### Calculated Poisson's ratio, maximum zone-centre phonon frequency without LO shift and elastic constant C11 for crystals of space group R3m

The values in this table are Poisson's ratio, maximum zone-centre phonon frequency without LO shift and elastic constant C11 for 10 crystals of space group R3m, calculated in UPET at the PET-OMAD-S level.

```
crystal,Poisson's ratio,"max. phonon at Γ, no LO shift (cm⁻¹)",C11 (GPa)
BaSrAsI,0.2605,143.8,48.04
HgCdTe2,0.3760,142.7,57.62
ZnInBiTe,0.3062,164.4,62.32
SnPb4Te4Se,0.2933,137.5,69.99
MgHgSe2,0.3774,266.3,70.16
HgCdSe2,0.3690,180.1,75.75
LuScBiSb,0.3228,215.7,79.21
Ga5Sb2As2P,0.2618,342.2,106.01
AlGa3InAs5,0.2734,357.7,110.28
InB4Sb5,0.3535,610.3,137.47
```

At the top end of the maximum zone-centre phonon frequency without LO shift column sits InB4Sb5 with 610.3 cm⁻¹. At the bottom end sits SnPb4Te4Se with 137.5 cm⁻¹. On the whole, the elastic constant C11 rises along with the maximum zone-centre phonon frequency without LO shift: where the maximum zone-centre phonon frequency without LO shift is higher, the elastic constant C11 is usually higher too. BaSrAsI goes against this. Its maximum zone-centre phonon frequency without LO shift is higher than that of SnPb4Te4Se (143.8 cm⁻¹ against 137.5 cm⁻¹), yet its elastic constant C11 is lower (48.04 GPa against 69.99 GPa). If you take only the 3 crystals that contain antimony, their mean maximum zone-centre phonon frequency without LO shift is 389.4 cm⁻¹. For the others it is 198.9 cm⁻¹.